We start from a table of 8 crystals that contain phosphorus. For each one it gives the static permittivity, volume per atom and electronic permittivity, as calculated with LDA in the unnamed plane-wave code.

```
crystal            static relative permittivity  volume per atom (Å³)  electronic relative permittivity
Li3PSeS3 (Cm)                              7.18                19.021                             4.793
Li3PSe2S2 (Fmm2)                           7.53                19.776                             5.039
Li3PSe3S (Cm)                              7.87                20.566                             5.381
AlP (zinc blende)                         10.49                20.055                             8.328
Al3AsP2 (P3m1)                            10.79                20.773                             8.672
Al2AsP (P-4m2)                            10.95                21.139                             8.858
Al2GaP3 (P3m1)                            11.15                19.911                             9.074
GaP (zinc blende)                         12.49                19.587                            10.644
```

For this set, the volume per atom and the electronic permittivity appear to be unrelated. A mean volume per atom of 20.470 Å³ is found for the 4 crystals that contain aluminium, and one of 19.738 Å³ for the rest.